**Crystals of three elements: computed effective electron mass, electronic permittivity and effective hole mass**

The table lists effective electron mass, electronic permittivity and effective hole mass for 9 crystals of three elements, calculated at the LDA level with Quantum ESPRESSO 7.5. The geometries were relaxed with PBEsol prior to these calculations. Mean atomic masses are taken from the formulas, not from the calculations.

```json
[
  {"crystal": "Li9P2N", "structure": "R-3m", "mean atomic mass (u)": 11.5, "electron mass (mₑ)": 0.37, "electronic relative permittivity": 5.63, "hole mass (mₑ)": 0.9},
  {"crystal": "MgBe2N2", "structure": "P-3m1", "mean atomic mass (u)": 14.1, "electron mass (mₑ)": 0.59, "electronic relative permittivity": 4.66, "hole mass (mₑ)": 0.8},
  {"crystal": "ScAl3N4", "structure": "P3m1", "mean atomic mass (u)": 22.7, "electron mass (mₑ)": 0.92, "electronic relative permittivity": 5.31, "hole mass (mₑ)": 1.3},
  {"crystal": "GaBN2", "structure": "P3m1", "mean atomic mass (u)": 27.1, "electron mass (mₑ)": 0.40, "electronic relative permittivity": 5.41, "hole mass (mₑ)": 0.7},
  {"crystal": "Sc3AlN4", "structure": "P-43m", "mean atomic mass (u)": 27.2, "electron mass (mₑ)": 0.50, "electronic relative permittivity": 6.35, "hole mass (mₑ)": 1.9},
  {"crystal": "Be2CdN2", "structure": "P-3m1", "mean atomic mass (u)": 31.7, "electron mass (mₑ)": 0.24, "electronic relative permittivity": 7.52, "hole mass (mₑ)": 0.6},
  {"crystal": "Ga3AlN4", "structure": "P-43m", "mean atomic mass (u)": 36.5, "electron mass (mₑ)": 0.22, "electronic relative permittivity": 5.49, "hole mass (mₑ)": 0.5},
  {"crystal": "Al2AsP", "structure": "R3m", "mean atomic mass (u)": 40.0, "electron mass (mₑ)": 0.32, "electronic relative permittivity": 9.02, "hole mass (mₑ)": 0.3},
  {"crystal": "HfTiO4", "structure": "I-4m2", "mean atomic mass (u)": 48.4, "electron mass (mₑ)": 0.75, "electronic relative permittivity": 5.39, "hole mass (mₑ)": 2.5}
]
```

In general, the effective electron mass is smaller where the electronic permittivity is higher. The tendency does not hold for Sc3AlN4 and Ga3AlN4. With a higher electronic permittivity (6.35 against 5.49), Sc3AlN4 still has a larger effective electron mass (0.50 mₑ against 0.22 mₑ). The electronic permittivities span 4.66 (MgBe2N2) to 9.02 (Al2AsP). A close electronic permittivity, 5.41 against 5.39, does not give GaBN2 and HfTiO4 a close effective electron mass, which is 0.40 mₑ against 0.75 mₑ.